For 16 crystals of space group Cmmm, the mean nearest-neighbour distance and density were computed with UPET using PET-OMat-S. The values are collected in the table below. Strictly speaking, the mean atomic mass is not an outcome of the calculations but a consequence of the composition given by the formula.

\begin{tabular}{lrrr}
\hline
crystal & mean nearest-neighbour distance (Å) & mean atomic mass (u) & density (g/cm³) \\
\hline
W3Mo & 2.7495 & 161.9 & 16.717 \\
LaNiHgSi & 2.5935 & 106.6 & 8.508 \\
Fe5Co4Ni & 2.4551 & 57.4 & 8.297 \\
Zr2InFeCo & 2.5969 & 82.4 & 7.847 \\
TiMnGa2 & 2.7034 & 60.6 & 6.756 \\
NbRu3O8 & 1.9765 & 43.7 & 6.561 \\
SnTeO4 & 2.1239 & 51.7 & 6.245 \\
Al4RuMo & 2.6492 & 50.8 & 5.715 \\
WTeO6 & 1.9213 & 50.9 & 5.551 \\
ZrSi & 2.7410 & 59.7 & 5.444 \\
Al8CoCuPtRh & 2.4971 & 53.0 & 5.320 \\
VGeO4 & 1.9230 & 31.3 & 5.170 \\
VGaO4 & 1.9048 & 30.8 & 4.948 \\
CoNi2Si6 & 2.3207 & 38.3 & 4.878 \\
TiNbV2O8 & 1.9829 & 30.9 & 4.633 \\
TiV3O8 & 1.9322 & 27.4 & 4.375 \\
\hline
\end{tabular}

At the upper end of the mean nearest-neighbour distance values stands W3Mo with 2.7495 Å. The lower end is held by VGaO4, with 1.9048 Å. Broadly speaking, mean nearest-neighbour distance and mean atomic mass move together: the crystals whose mean nearest-neighbour distance is larger mostly show a higher mean atomic mass. A comparison of Al4RuMo with Fe5Co4Ni runs the other way. With 2.6492 Å against 2.4551 Å, the mean nearest-neighbour distance of Al4RuMo is larger, while its mean atomic mass, 50.8 u against 57.4 u, is lower. A close match in mean nearest-neighbour distance does not guarantee a similar mean atomic mass. For W3Mo and ZrSi, the mean nearest-neighbour distance is 2.7495 Å and 2.7410 Å, whereas the mean atomic mass is 161.9 u and 59.7 u.